Here are the calculated surface energy and minimum direct gap of 18 films that contain antimony. Method: r2SCAN, run in the unnamed code.

| crystal | crystal structure | film | surface energy (J/m²) | minimum direct gap (eV) |
|---|---|---|---|---|
| Al3Ga3Sb2As4(010) | Cm | 12.5 Å | 0.8 | 1.149 |
| Al4SbAsP2(11-20) | R3m | 10.1 Å | 0.8 | 1.123 |
| LaSbO4(010) | Pbcn | 6.5 Å | 1.0 | 3.480 |
| KSbO3(10-11) | R-3 | 18.2 Å | 0.7 | 3.206 |
| In3SbAsP(100) | Imm2 | 8.7 Å | 0.5 | 0.907 |
| In5Sb2P3(11-20) | R3m | 8.7 Å | 0.5 | 1.299 |
| InCdSbS(11-20) | R3m | 11.0 Å | 0.3 | 1.183 |
| Al2Ga2InSb5(11-20) | R3m | 8.8 Å | 0.5 | 1.347 |
| ScPdSb(110) | half-Heusler | 8.9 Å | 1.3 | 0.186 |
| AlIn4Sb3As2(11-20) | R3m | 4.5 Å | 0.4 | 1.807 |
| CaSb2O6(11-20) | P-31m | 5.3 Å | 1.3 | 2.875 |
| Al3In3SbAs3P2(10-10) | P31m | 6.2 Å | 0.7 | 1.513 |
| MgSb2O6(100) | P4_2/mnm | 4.7 Å | 1.5 | 2.394 |
| AuSbTe(110) | C2/c | 12.6 Å | 0.2 | 0.474 |
| BSbO4(110) | I4_1/amd | 8.9 Å | 1.4 | 2.183 |
| Al2SbP(11-20) | P3m1 | 10.2 Å | 0.6 | 1.525 |
| RbSbF6(11-20) | R-3 | 15.5 Å | 0.1 | 6.239 |
| Ga5Sb3As2(100) | Imm2 | 6.3 Å | 0.6 | 0.616 |

Sorted by surface energy, the crystals show no clear pattern in minimum direct gap. Across the table, the minimum direct gap ranges from 0.186 eV for ScPdSb(110) to 6.239 eV for RbSbF6(11-20).